Sheets that contain chlorine and their computed minimum direct gap and ionisation energy

The values of minimum direct gap and ionisation energy below were calculated, not measured. They cover 8 sheets that contain chlorine and were obtained with PBE+D3(BJ) in CP2K 2026.2.

```
crystal            form  minimum direct gap (eV)  ionisation energy (eV)
CaMgCl4    single layer                      5.5                   8.493
MgCdCl4    single layer                      4.2                   8.163
CaZnCl4    single layer                      4.3                   8.111
LiInCl4    single layer                      3.4                   8.098
CdCl2          2 layers                      3.7                   8.074
CaHgCl4    single layer                      2.6                   7.906
CdGeCl6    single layer                      2.5                   7.780
Ga2Te2ICl      4 layers                      1.5                   5.605
```

Of all entries, CaMgCl4 has the highest ionisation energy (8.493 eV). Ga2Te2ICl has the lowest (5.605 eV). On the whole, the ionisation energy follows the minimum direct gap upward. CaZnCl4 and MgCdCl4 go against the tendency. The minimum direct gap is larger for CaZnCl4, at 4.3 eV against 4.2 eV. Its ionisation energy is still lower, at 8.111 eV against 8.163 eV.